### Calculated ionisation energy, band gap and electron affinity of films with (100) faces

The table below lists the ionisation energy, band gap and electron affinity of 14 films with (100) faces, calculated with r2SCAN in GPAW. All structures had first been relaxed with a separate method, PBEsol.

| crystal | crystal structure | film | ionisation energy (eV) | band gap (eV) | electron affinity (eV) |
|---|---|---|---|---|---|
| HfO2(100) | P4_2/nmc | 10.7 Å | 5.97 | 4.293 | 1.7 |
| AlGa2AsP2(100) | I-4m2 | 7.8 Å | 5.57 | 1.404 | 4.2 |
| Si3Ge(100) | Pmn2_1 | 11.6 Å, H-capped | 4.71 | 1.174 | 3.5 |
| SiGe3Sn2(100) | Imm2 | 4.2 Å, H-capped | 4.94 | 1.369 | 3.6 |
| NaLiGa2Te4(100) | I-4 | 13.5 Å | 5.54 | 1.839 | 3.7 |
| Si5Ge(100) | I-4m2 | 3.9 Å, H-capped | 5.21 | 2.364 | 2.9 |
| Ga2O3(100) | C2/m | 17.9 Å | 7.41 | 2.913 | 4.5 |
| AlGa2As2P(100) | I-4m2 | 4.0 Å | 5.69 | 2.011 | 3.7 |
| KCu3S2(100) | C2/m | 19.8 Å | 3.47 | 0.553 | 2.9 |
| AlGa2P3(100) | I-4m2 | 7.7 Å | 5.78 | 1.561 | 4.2 |
| BaLiGaP2(100) | I-4m2 | 7.9 Å | 3.92 | 0.150 | 3.8 |
| MgAs2O6(100) | P4_2/mnm | 8.9 Å | 8.69 | 2.294 | 6.4 |
| Si2GeC(100) | Pmn2_1 | 6.7 Å | 5.04 | 0.482 | 4.6 |
| GaIn4P5(100) | Imm2 | 4.1 Å | 5.63 | 2.014 | 3.6 |

There is a clear tendency in the table. Crystals whose ionisation energy is higher usually have a band gap that is larger. Si5Ge(100) and AlGa2P3(100) break the rule: AlGa2P3(100) has a higher ionisation energy (5.78 eV against 5.21 eV) and still a smaller band gap (1.561 eV against 2.364 eV). The 3 crystals that contain oxygen have a mean band gap of 3.167 eV, the others one of 1.356 eV.